**Mean nearest-neighbour distance and minimum optical phonon frequency for crystals that contain fluorine**

For 10 crystals that contain fluorine we calculated the mean nearest-neighbour distance and minimum optical phonon frequency with CHGNet 0.3.0+D3(BJ) in the chgnet package. The values are set out in the following table.

```
crystal,mean nearest-neighbour distance (Å),min. optical phonon at Γ (cm⁻¹)
KNaMnF4 (I4mm),2.17,-122.79
InF3 (ReO3 type),2.09,22.19
CsPbF3 (cubic perovskite),2.63,23.39
YF3 (ReO3 type),2.19,35.15
KMnTlF4 (I4mm),2.26,52.41
CsKMnF4 (I4mm),2.33,53.16
RbKMnF4 (I4mm),2.28,69.40
CrF2 (P2_1/c),2.03,82.73
ScF3 (ReO3 type),2.03,107.03
KNiF3 (cubic perovskite),2.18,118.42
```

At the top of the range for minimum optical phonon frequency is KNiF3, with 118.42 cm⁻¹. At the bottom is KNaMnF4, with -122.79 cm⁻¹. The mean nearest-neighbour distance shows no clear dependence on the minimum optical phonon frequency in these results. A negative figure in the phonon frequency column marks an imaginary frequency. It follows that the structure is not stable in its present form.